Crystals that contain chromium, calculated density and volume per atom

For 11 crystals that contain chromium we have calculated the density and volume per atom with CHGNet 0.3.0, and the runs were done in the chgnet package. The results are tabulated below.

```json
[
  {"crystal": "Cr2CuSe4 (spinel)", "density (g/cm³)": 5.7, "volume per atom (Å³)": 20.2},
  {"crystal": "Cr2S3O3 (Cmmm)", "density (g/cm³)": 3.1, "volume per atom (Å³)": 16.9},
  {"crystal": "CrAs (Pnma)", "density (g/cm³)": 6.9, "volume per atom (Å³)": 15.3},
  {"crystal": "Cr2MoO9 (Cmmm)", "density (g/cm³)": 3.4, "volume per atom (Å³)": 14.0},
  {"crystal": "CrMoSi2 (P2_1)", "density (g/cm³)": 6.3, "volume per atom (Å³)": 13.4},
  {"crystal": "Na2CrFeF6 (C2/m)", "density (g/cm³)": 3.6, "volume per atom (Å³)": 12.4},
  {"crystal": "Sr2CrReO6 (Fm-3m)", "density (g/cm³)": 6.8, "volume per atom (Å³)": 12.4},
  {"crystal": "CrSi (P2_13)", "density (g/cm³)": 5.5, "volume per atom (Å³)": 12.1},
  {"crystal": "TiTa2CrO8 (Imm2)", "density (g/cm³)": 7.1, "volume per atom (Å³)": 11.5},
  {"crystal": "NbCrN (P4/nmm)", "density (g/cm³)": 7.7, "volume per atom (Å³)": 11.4},
  {"crystal": "HfTiCrN3 (I4mm)", "density (g/cm³)": 8.8, "volume per atom (Å³)": 10.1}
]
```

Taken across the table, the crystals with the larger volume per atom mostly show the lower density. CrAs goes against this: its volume per atom is larger than that of CrSi (15.3 Å³ against 12.1 Å³), yet its density is higher (6.9 g/cm³ against 5.5 g/cm³). The higher density of CrAs comes entirely from its heavier atoms (63.46 u on average, against 40.04 u for CrSi), which more than make up for the larger volume per atom.